Below are PBEsol values of electron affinity and band gap for 10 films with (100) faces, obtained with GPAW. The calculations use structures previously relaxed with PBE.

```
crystal          crystal structure              film  electron affinity (eV)  band gap (eV)
MgCu2O3(100)                  Pmmn             8.1 Å                     4.4           0.17
SiGe6(100)                    C2/m  16.3 Å, H-capped                     3.9           0.52
Tl2Ag2AsCl(100)             Pmn2_1             6.9 Å                     3.7           0.83
In2SeS(100)                 Pmn2_1             8.2 Å                     4.5           1.26
TiSnPb2O6(100)                I4/m             8.5 Å                     4.2           1.62
CaMgH4(100)                 P2_1/m            11.5 Å                     3.3           2.43
ZrGeO4(100)                  I-4m2             5.8 Å                     3.9           2.50
ZrTiO4(100)                  I-4m2             3.9 Å                     3.8           3.43
ZrO2(100)                   Pca2_1            10.6 Å                     3.4           3.69
MgZnF4(100)                   Cmmm            13.4 Å                     4.8           4.24
```

Across the table, the band gap gives little indication of the electron affinity. Among these crystals, MgZnF4(100) shows the largest electron affinity and CaMgH4(100) the smallest, with 4.8 eV and 3.3 eV. Crystals that contain zirconium (3 in total) average 3.7 eV in electron affinity, the others 4.1 eV.